## Minimum direct gap, density and mean nearest-neighbour distance computed for crystals of three elements

The table below lists the minimum direct gap, density and mean nearest-neighbour distance of 16 crystals of three elements, calculated with OFR2 in VASP. The mean atomic mass follows from the formula alone and is not computed.

```
crystal         structure  minimum direct gap (eV)  density (g/cm³)  mean atomic mass (u)  mean nearest-neighbour distance (Å)
Ba5Se4S              Immm                     2.17             4.99                 103.5                                3.235
Pb2SeS             P4/mmm                     0.31             8.01                 131.4                                3.007
Sr2CaS3             P-3m1                     3.08             3.41                  51.9                                2.918
ZrAlAu       half-Heusler                     0.64             8.55                 105.1                                2.709
HfAlAu       half-Heusler                     0.86            11.17                 134.1                                2.688
TiAlAu       half-Heusler                     0.94             8.20                  90.6                                2.614
Cd6SeS5              P3m1                     0.89             4.96                  76.1                                2.538
ZrTeO              P4/nmm                     0.99             6.56                  78.3                                2.470
AgGaS2               P3m1                     1.27             5.43                  60.4                                2.431
Al3InP4              Amm2                     1.57             3.08                  40.0                                2.382
SrTiO3   cubic perovskite                     2.33             5.14                  36.7                                2.111
CsNbO3               P4mm                     2.67             5.16                  54.8                                2.106
KNbO3                P4mm                     2.49             4.65                  36.0                                2.094
NaNbO3               P4mm                     2.64             4.40                  32.8                                2.032
MgZn2O3              P3m1                     1.18             4.76                  33.8                                1.969
AlB2N3              P-4m2                     3.43             3.41                  15.1                                1.669
```

Of all entries, AlB2N3 has the largest minimum direct gap (3.43 eV) and Pb2SeS the smallest (0.31 eV). A larger minimum direct gap mostly goes with a lower mean atomic mass in this table. Compare CsNbO3 and MgZn2O3: the minimum direct gap is 2.67 eV for CsNbO3 and 1.18 eV for MgZn2O3, so CsNbO3 has the larger minimum direct gap. Its mean atomic mass, however, is higher: 54.8 u against 33.8 u. Another counterexample follows from the values for Ba5Se4S and Cd6SeS5. The minimum direct gap is 2.17 eV for Ba5Se4S and 0.89 eV for Cd6SeS5, and the mean atomic mass is 103.5 u for Ba5Se4S and 76.1 u for Cd6SeS5, so Ba5Se4S has the larger minimum direct gap but its mean atomic mass is higher. Averaged over the 3 crystals that contain gold, the minimum direct gap is 0.81 eV, compared with 1.92 eV for the remaining crystals. In the series TiAlAu 0.94 eV, ZrAlAu 0.64 eV, HfAlAu 0.86 eV, one element moves down a group of the periodic table, but the minimum direct gap does not change in one direction throughout.